# Point defects in crystals that contain oxygen: computed defect formation energy, maximum shift of a host atom and outward shift of the neighbours

Each row is one of 6 point defects in crystals that contain oxygen. The columns hold the defect formation energy, maximum shift of a host atom and outward shift of the neighbours. We calculated them in SevenNet with SevenNet-0.

```
crystal    crystal structure                                      defect  defect formation energy (eV)  max. shift of a host atom (Å)  mean outward shift of neighbours (Å)
HfO2                I4_1/amd                 O vacancy, cell of 29 atoms                          7.10                           0.07                                −0.012
Li2Si2O5                Ccc2   O vacancy (3-fold site), cell of 35 atoms                          5.86                           0.44                                −0.241
Si3GeO8                 Cmmm   O vacancy (site 3 of 3), cell of 23 atoms                          6.86                           0.19                                 0.004
Y2TaNbO8                  C2   O vacancy (site 3 of 4), cell of 23 atoms                          6.50                           0.58                                 0.556
TiPbSO2                 P4mm                 S vacancy, cell of 29 atoms                          1.95                           0.72                                 0.716
Sc2AlInO6                 R3  Sc vacancy (site 2 of 2), cell of 39 atoms                         12.44                           0.26                                 0.172
```

Of all crystals here, the S vacancy in TiPbSO2 has the largest outward shift of the neighbours: 0.716 Å. The O vacancy in Li2Si2O5 has the smallest outward shift of the neighbours: −0.241 Å. In most cases a larger outward shift of the neighbours goes with a larger maximum shift of a host atom. Compare the O vacancy in Si3GeO8 with the O vacancy in Li2Si2O5. The outward shift of the neighbours is 0.004 Å for the O vacancy in Si3GeO8 and −0.241 Å for the O vacancy in Li2Si2O5. By the tendency, you would expect the opposite of what we find: the maximum shift of a host atom of the O vacancy in Si3GeO8 is smaller, 0.19 Å against 0.44 Å. We treat the defects as neutral. Atoms added or removed are exchanged with the pure elements, and the energies are given on that basis.